Minimum direct gap and lattice parameter a of crystals of space group P4/mmm that contain nitrogen

The following table holds calculated minimum direct gap and lattice parameter a for 11 crystals of space group P4/mmm that contain nitrogen. SIESTA was used with PBEsol for all of them.

| crystal | minimum direct gap (eV) | a (Å) |
|---|---|---|
| Li2AgN | 1.041 | 3.932 |
| YMgNO | 0.963 | 3.340 |
| YSc2InN4 | 0.189 | 3.292 |
| LuMgNO | 0.689 | 3.253 |
| YAlN2 | 0.432 | 3.245 |
| Sc3InN4 | 0.228 | 3.198 |
| Sc2GaInN4 | 0.477 | 3.179 |
| Sc2AlInN4 | 0.766 | 3.154 |
| InAlN2 | 2.272 | 3.134 |
| MgScNO | 0.783 | 3.107 |
| ScAlN2 | 0.578 | 3.040 |

- The largest minimum direct gap in the table belongs to InAlN2, at 2.272 eV. The smallest belongs to YSc2InN4, at 0.189 eV.
- There is no clear link between the lattice parameter a and the minimum direct gap in this set.
- Group the crystals by whether they contain scandium. There are 6 that do, with a mean minimum direct gap of 0.503 eV. The others have a mean minimum direct gap of 1.079 eV.
- The lattice parameter a of InAlN2 is 3.134 Å, close to the 3.107 Å of MgScNO. Yet the minimum direct gap of InAlN2 is 2.272 eV, while that of MgScNO is 0.783 eV.